For 9 crystals that contain barium, density and minimum optical phonon frequency were computed at the MACE-MPA-0+D3(BJ) level using MACE and are summarized in the table. The mean atomic mass is not a calculated quantity. It follows directly from the chemical formula.

| crystal | mean atomic mass (u) | density (g/cm³) | min. optical phonon at Γ (cm⁻¹) |
|---|---|---|---|
| BaTiAl2O6 (R32) | 33.5 | 5.09 | -346 |
| BaCaTi2O6 (Pmm2) | 36.9 | 4.94 | -48 |
| Ba2Ti3PbO9 (P-3m1) | 51.3 | 6.71 | -176 |
| BaTi2PbO6 (Pmm2) | 53.6 | 6.88 | -54 |
| Ba2GaIn3O8 (P3) | 58.3 | 5.18 | -136 |
| Ba2ScTaO6 (Pmm2) | 59.7 | 6.95 | -62 |
| BaZr2PbO6 (Pmm2) | 62.3 | 6.86 | 41 |
| BaHf2PbO6 (Pmm2) | 79.8 | 9.12 | 28 |
| BaYbPCl (R3m) | 94.2 | 5.32 | 76 |

The data show a general trend of minimum optical phonon frequency rising with mean atomic mass. For Ba2GaIn3O8 and BaCaTi2O6 the trend does not hold: Ba2GaIn3O8 has the higher mean atomic mass (58.3 u, 36.9 u for BaCaTi2O6), and its minimum optical phonon frequency of -136 cm⁻¹ is lower than the -48 cm⁻¹ of BaCaTi2O6. BaYbPCl has the highest minimum optical phonon frequency in the table (76 cm⁻¹), and BaTiAl2O6 has the lowest minimum optical phonon frequency (-346 cm⁻¹). The minimum optical phonon frequency neither rises nor falls consistently in the series BaTi2PbO6 -54 cm⁻¹, BaZr2PbO6 41 cm⁻¹, BaHf2PbO6 28 cm⁻¹. In the table, imaginary phonon frequencies are given as negative values. Their presence shows that the structure is not stable in this configuration.